Point defects in crystals that contain oxygen, calculated maximum gap near the Fermi level and defect formation energy

This table holds calculated maximum gap near the Fermi level and defect formation energy for 12 point defects in crystals that contain oxygen. The method was r2SCAN, and the program was the unnamed code.

```json
[
  {"crystal": "NaLaZr2O6", "crystal structure": "Imm2", "defect": "La-on-Na antisite, cell of 40 atoms", "max. gap near the Fermi level (eV)": 4.37, "defect formation energy (eV)": -0.225},
  {"crystal": "InGaZnO4", "crystal structure": "R3m", "defect": "Ga-on-Zn antisite, cell of 28 atoms", "max. gap near the Fermi level (eV)": 1.89, "defect formation energy (eV)": 0.064},
  {"crystal": "Y2Ti2O7", "crystal structure": "Fd-3m", "defect": "Li interstitial, cell of 45 atoms", "max. gap near the Fermi level (eV)": 2.87, "defect formation energy (eV)": 0.335},
  {"crystal": "WO3", "crystal structure": "P4/nmm", "defect": "O vacancy (next to 2 W), cell of 31 atoms", "max. gap near the Fermi level (eV)": 1.48, "defect formation energy (eV)": 0.967},
  {"crystal": "MgNiO3", "crystal structure": "R-3", "defect": "O vacancy, cell of 39 atoms", "max. gap near the Fermi level (eV)": 0.87, "defect formation energy (eV)": 2.429},
  {"crystal": "In2O3", "crystal structure": "R3m", "defect": "O vacancy (site 2 of 3), cell of 34 atoms", "max. gap near the Fermi level (eV)": 1.12, "defect formation energy (eV)": 3.544},
  {"crystal": "MgZn7O8", "crystal structure": "Pm", "defect": "O vacancy (site 4 of 8), cell of 31 atoms", "max. gap near the Fermi level (eV)": 1.58, "defect formation energy (eV)": 4.247},
  {"crystal": "K2TaNbO6", "crystal structure": "P4/mmm", "defect": "O interstitial, cell of 31 atoms", "max. gap near the Fermi level (eV)": 0.96, "defect formation energy (eV)": 4.713},
  {"crystal": "Al3GaO6", "crystal structure": "Cm", "defect": "O vacancy (site 2 of 6), cell of 29 atoms", "max. gap near the Fermi level (eV)": 3.56, "defect formation energy (eV)": 6.420},
  {"crystal": "GaInO3", "crystal structure": "R-3", "defect": "In interstitial, cell of 41 atoms", "max. gap near the Fermi level (eV)": 1.82, "defect formation energy (eV)": 6.710},
  {"crystal": "NaMgBO3", "crystal structure": "C2/c", "defect": "B vacancy, cell of 35 atoms", "max. gap near the Fermi level (eV)": 3.33, "defect formation energy (eV)": 10.563},
  {"crystal": "Ba2TiPbO6", "crystal structure": "P4mm", "defect": "Ti vacancy, cell of 39 atoms", "max. gap near the Fermi level (eV)": 1.03, "defect formation energy (eV)": 16.113}
]
```

Sorting by maximum gap near the Fermi level does not sort the defect formation energy in any clear way. The maximum gap near the Fermi level is largest for the La-on-Na antisite in NaLaZr2O6 and smallest for the O vacancy in MgNiO3. The two values are 4.37 eV and 0.87 eV.